Table of volume per atom and density for crystals with the bcc structure

This report covers 12 crystals with the bcc structure. For each of them I calculated the volume per atom and density with PET-OMAD-S in UPET, and the table gives the values.

```
crystal	volume per atom (Å³)	density (g/cm³)
Be	7.78	1.92
Cu	11.36	9.29
Ru	13.72	12.23
Pd	14.66	12.05
Pt	15.20	21.31
Ti	16.51	4.82
Ag	16.71	10.72
Li	20.24	0.57
Hf	21.39	13.86
Pb	29.90	11.51
Y	31.20	4.73
La	33.53	6.88
```

Knowing the volume per atom of a crystal here tells me little about its density. The density follows from two quantities, the mean atomic mass and the volume per atom. Dividing the first (in u) by the second (in Å³) and multiplying by 1.6605 gives g/cm³. Of the crystals in the table, La has the largest volume per atom (33.53 Å³) and Be the smallest volume per atom (7.78 Å³).